Here we compare 7 crystals that contain strontium by their effective electron mass, minimum direct gap and mean nearest-neighbour distance. The values are not measured but calculated, with r2SCAN in GPAW 26.7.0. The mean atomic mass needs no calculation of this kind, since it follows from the formula alone.

| crystal | mean atomic mass (u) | electron mass (mₑ) | minimum direct gap (eV) | mean nearest-neighbour distance (Å) |
|---|---|---|---|---|
| SrHfO3 (cubic perovskite) | 62.8 | 0.490 | 4.65 | 2.232 |
| SrS (rock salt) | 59.8 | 0.422 | 3.42 | 3.022 |
| SrAgCO3F (P-6m2) | 39.2 | 0.750 | 2.35 | 1.796 |
| Sr2ZnWO6 (Fm-3m) | 52.0 | 1.667 | 3.52 | 2.106 |
| Na2SrSnS4 (I-42m) | 47.6 | 0.346 | 3.15 | 2.565 |
| Sr2TaInO6 (Fm-3m) | 56.7 | 1.816 | 4.90 | 2.170 |
| BaSr2Zr3O9 (P4/mmm) | 48.7 | 0.515 | 4.13 | 2.243 |

On the whole, the effective electron mass is smaller where the mean nearest-neighbour distance is larger, though the tendency is not without exceptions. The tendency has exceptions. One is Sr2TaInO6, which has a larger mean nearest-neighbour distance than SrAgCO3F (2.170 Å against 1.796 Å) but an effective electron mass of 1.816 mₑ, larger than the 0.750 mₑ of SrAgCO3F. No crystal in the table exceeds SrS in mean nearest-neighbour distance, which reaches 3.022 Å there, and none falls below SrAgCO3F, at 1.796 Å.